Computed values of density, lattice parameter a and minimum direct gap for crystals of space group I-4m2

Calculations with rSCAN in VASP yield the density, lattice parameter a and minimum direct gap of 13 crystals of space group I-4m2, which the table collects. Unlike the other columns, the mean atomic mass is taken from the formula, not from the calculations.

| crystal | density (g/cm³) | mean atomic mass (u) | a (Å) | minimum direct gap (eV) |
|---|---|---|---|---|
| Ga5Sb4As | 5.464 | 91 | 4.2867 | 0.27 |
| Si3Ge5Sn2 | 4.709 | 68 | 4.0810 | 0.32 |
| AlIn2Sb3 | 5.181 | 104 | 4.5471 | 0.56 |
| AlGa2Sb3 | 5.051 | 89 | 4.3571 | 0.72 |
| ZnCd4Se5 | 5.486 | 91 | 4.2560 | 1.07 |
| Al3Sb2As | 4.064 | 67 | 4.2542 | 1.28 |
| MgCd4Se5 | 5.098 | 87 | 4.3156 | 1.33 |
| AlIn2P3 | 4.072 | 58 | 4.0645 | 1.77 |
| Sc2AlInN4 | 5.406 | 36 | 4.4915 | 1.99 |
| AlGa2P3 | 3.537 | 43 | 3.8605 | 2.07 |
| Sc2GaInN4 | 6.066 | 41 | 4.5347 | 2.23 |
| HfTiO4 | 6.375 | 48 | 3.8830 | 2.93 |
| AlGa2N3 | 5.223 | 35 | 3.1512 | 2.94 |

Of the crystals in the table, AlGa2N3 has the largest minimum direct gap, 2.94 eV, and Ga5Sb4As the smallest minimum direct gap, 0.27 eV. In most cases, where the minimum direct gap is larger, the mean atomic mass is lower. Compare ZnCd4Se5 and Si3Ge5Sn2: the first has the larger minimum direct gap, 1.07 eV against 0.32 eV, but its mean atomic mass is higher, 91 u against 68 u. HfTiO4 and Sc2AlInN4 form a second exception: HfTiO4 has the larger minimum direct gap (2.93 eV against 1.99 eV), yet its mean atomic mass is higher (48 u against 36 u).